# Progress table: density and volume per atom of crystals of space group P6_3/mmc

In this round I calculated density and volume per atom for 8 crystals of space group P6_3/mmc using VASP with BLYP+D4, and I list the values here. Unlike the other columns, the mean atomic mass needs no calculation beyond the formula.

```
crystal  density (g/cm³)  volume per atom (Å³)  mean atomic mass (u)
Re                  20.6                  15.0                 186.2
Re2C                18.0                  11.8                 128.1
MoTe2                7.7                  25.3                 117.0
MoSe2                6.9                  20.4                  84.6
Ge                   5.1                  23.7                  72.6
Co                   9.1                  10.7                  58.9
BN                   2.4                   8.6                  12.4
C                    3.5                   5.7                  12.0
```

I find the highest density for Re, at 20.6 g/cm³, and the lowest density for BN, at 2.4 g/cm³. As far as I can see, the density tends to follow the mean atomic mass: where the mean atomic mass is higher, the density is usually higher too. I note an exception in MoSe2 compared with Co: its mean atomic mass is higher (84.6 u versus 58.9 u), while its density is lower (6.9 g/cm³ versus 9.1 g/cm³). I find MoSe2 to be the less dense crystal despite its heavier atoms. Each atom takes up more room (20.4 Å³ for MoSe2, 10.7 Å³ for Co), and because density is the mean atomic mass divided by the volume per atom, the extra room outweighs the extra mass.